# Films with (110) faces: calculated density of states near the Fermi level and work function

The table lists the density of states near the Fermi level and work function of 17 films with (110) faces, calculated with LDA in SIESTA. Geometries were taken from a prior relaxation with PBEsol.

```
crystal        crystal structure                    film  DOS within 0.2 eV of the Fermi level (states/eV per atom)  work function (eV)
AgAu5(110)                     –  8 Å, Au at the surface                                                        0.3               5.103
ZrHfN2(110)               P4/mmm                  11.3 Å                                                        0.3               2.463
TaC(110)               rock salt                  11.0 Å                                                        0.4               4.139
MnCoB4(110)                 Pmm2                   9.4 Å                                                        0.4               5.349
LiGa2Ir(110)             Heusler                  10.6 Å                                                        0.4               4.417
LiGaPd2(110)             Heusler                   8.4 Å                                                        0.4               4.196
AlNiCu(110)                 I4mm                  12.3 Å                                                        0.4               4.894
Mo6C5(110)                  C2/m                  13.2 Å                                                        0.4               4.035
Al2NiRu(110)              P4/mmm                   8.4 Å                                                        0.5               4.901
MnNiSb(110)         half-Heusler                   4.1 Å                                                        0.6               4.402
ScVGe4(110)                 F222                   8.7 Å                                                        0.7               4.118
TiW6(110)                   C2/m                  13.0 Å                                                        0.7               4.349
FeCo2Ge(110)             Heusler                   4.0 Å                                                        0.9               4.789
VPtSi(110)          half-Heusler                   6.1 Å                                                        0.9               4.633
Fe(110)                      bcc                  17.7 Å                                                        1.1               4.914
MnCoNiPt(110)               Pmm2                   8.5 Å                                                        1.3               5.029
Ni(110)                      fcc                   3.7 Å                                                        2.1               4.355
```

In this set, work function and density of states near the Fermi level do not appear to be related in any clear way.